### Table of distance to the site's neighbours and change in volume per atom for point defects in crystals that contain zinc

Here are 12 point defects in crystals that contain zinc with their distance to the site's neighbours and change in volume per atom. The values were calculated with PET-OMat-S, using UPET.

| crystal | crystal structure | defect | mean distance to neighbours (Å) | change in volume (%) |
|---|---|---|---|---|
| Zn5TeSe4 | I-4m2 | 10% Sb | 2.8974 | 5.1 |
| Zn3BN3 | P4/mmm | S-doped, cell of 28 atoms | 2.3680 | 5.0 |
| Mg2ZnCd3Te6 | C222 | Bi-doped, cell of 24 atoms | 3.0727 | 2.8 |
| CdZnS2 | P3m1 | 16.7% As | 2.5124 | 2.6 |
| ZnCu2GeS4 | I-42m | Cd-doped, cell of 40 atoms | 2.5482 | 1.3 |
| Zn2SeS | P-4m2 | 12.5% Mn | 2.4556 | 0.9 |
| MgZn4SeS4 | R3m | P-doped, cell of 30 atoms | 2.3644 | 0.5 |
| MgZnCd2O4 | P3m1 | In-doped, cell of 32 atoms | 2.1044 | 0.1 |
| ZnTe | wurtzite | Pt-doped, cell of 36 atoms | 2.6370 | -0.3 |
| ZnCdO2 | P3m1 | 12.5% N | 2.0661 | -0.4 |
| ZnCdTe2 | P3m1 | 25% Li, −0.5% biaxial strain in the (0001) plane | 2.7194 | -0.7 |
| ZnAg3 | P6_3/mmc | 16.7% Cu | 2.8649 | -0.7 |

There is no clear pattern linking the change in volume per atom to the distance to the site's neighbours in these data.